Below are the work function and density of states near the Fermi level for 16 films that contain phosphorus. I obtained every value from LDA calculations run in VASP. All structures were relaxed beforehand with PBEsol, and I kept them fixed for the calculations reported here.

| crystal | crystal structure | film | work function (eV) | DOS within 0.2 eV of the Fermi level (states/eV per atom) |
|---|---|---|---|---|
| VP(10-10) | – | 8 Å, P at the surface | 5.021 | 0.916 |
| ZrCu2P2(0001) | P-3m1 | 12.2 Å | 4.875 | 0.187 |
| WP2(010) | Cmc2_1 | 11.1 Å | 5.112 | 0.385 |
| Nb2AsP(010) | Imm2 | 5.1 Å | 4.651 | 0.919 |
| Ta2NbPN2(10-10) | – | 9 Å, P at the surface | 5.132 | 0.454 |
| CsMnP(100) | P4/nmm | 9.5 Å | 2.442 | 0.753 |
| Ta2Nb2PN3(10-10) | – | 10 Å, P at the surface | 5.162 | 0.470 |
| NbPS(001) | Immm | 11.9 Å | 5.283 | 0.325 |
| MoP(11-20) | WC type | 4.8 Å | 4.955 | 0.414 |
| ThAgPO(100) | – | 8 Å, Th at the surface | 3.526 | 0.150 |
| Al2PN(11-20) | R-3m | 9.4 Å | 4.851 | 0.141 |
| Co2PBr(11-20) | P-6m2 | 9.6 Å | 5.468 | 0.822 |
| TaNbAsP(100) | Imm2 | 10.1 Å | 4.935 | 0.510 |
| Mo5P2C3(11-20) | – | 7 Å, P at the surface | 4.766 | 0.565 |
| TaP(11-20) | WC type | 11.5 Å | 4.440 | 0.450 |
| NbPSe(001) | Immm | 18.6 Å | 5.196 | 0.528 |

I find the highest density of states near the Fermi level for Nb2AsP(010), at 0.919 states/eV per atom, and the lowest density of states near the Fermi level for Al2PN(11-20), at 0.141 states/eV per atom. In this table, the work function and the density of states near the Fermi level show no clear connection.